The table lists the density, mean nearest-neighbour distance and formation energy of 8 crystals of space group P6_3/mmc that contain carbon, calculated with r2SCAN in VASP 6.6.1.

| crystal | density (g/cm³) | mean nearest-neighbour distance (Å) | formation energy (eV/atom) |
|---|---|---|---|
| Ti2AlC | 4.03 | 2.30 | −0.824 |
| Zr2AlC | 5.29 | 2.49 | −0.782 |
| LuAl3C3 | 5.72 | 2.08 | −0.532 |
| Ta4AlC3 | 12.76 | 2.28 | −0.684 |
| Hf2CS | 11.27 | 2.38 | −1.549 |
| Ti2Al3C4 | 3.86 | 2.04 | −0.585 |
| NaBC | 2.68 | 1.96 | −0.168 |
| Hf2AlC | 9.97 | 2.44 | −0.818 |

Crystals with a higher formation energy tend to have a smaller mean nearest-neighbour distance. Zr2AlC deviates from this trend: its formation energy (−0.782 eV/atom) exceeds that of Ti2AlC (−0.824 eV/atom), yet its mean nearest-neighbour distance (2.49 Å) is larger than that of Ti2AlC (2.30 Å).

Along the series Ti2AlC 2.30 Å, Zr2AlC 2.49 Å, Hf2AlC 2.44 Å, the mean nearest-neighbour distance does not change monotonically down the group. The mean nearest-neighbour distance ranges from 1.96 Å for NaBC to 2.49 Å for Zr2AlC.